# Band gaps of crystals of space group P3m1

GPAW 26.7.0 calculations at the HSE06@PBE level gave the band gaps of the 13 crystals of space group P3m1 listed here. The structures were relaxed beforehand with PBEsol. Unlike the other columns, the mean atomic mass follows directly from the formula.

| crystal | mean atomic mass (u) | band gap (eV) |
|---|---|---|
| GaB2PN2 | 25.06 | 1.611 |
| YAl5N6 | 25.65 | 3.727 |
| MgGePN | 35.48 | 2.153 |
| MgZn2S3 | 41.87 | 3.543 |
| Zn3CdO4 | 46.57 | 1.729 |
| AlGa7P8 | 47.68 | 2.131 |
| Zn3Cd2HgS6 | 67.83 | 1.714 |
| MgZnTeSe | 74.06 | 2.537 |
| Zn2AsI | 83.15 | 1.184 |
| BeCd2Te2Se | 94.67 | 1.308 |
| ZnPbSeS | 95.90 | 1.292 |
| CdPbSeS | 107.66 | 1.556 |
| HgPbSeS | 129.71 | 0.950 |

The band gap ranges from 0.950 eV for HgPbSeS to 3.727 eV for YAl5N6. Mean atomic mass and band gap mostly move in opposite directions here. One exception: MgZnTeSe has a higher mean atomic mass than GaB2PN2 (74.06 u against 25.06 u), while its band gap is larger (2.537 eV against 1.611 eV). CdPbSeS and Zn2AsI also deviate. The mean atomic mass of CdPbSeS is higher (107.66 u against 83.15 u), but its band gap, 1.556 eV, is larger than the 1.184 eV of Zn2AsI.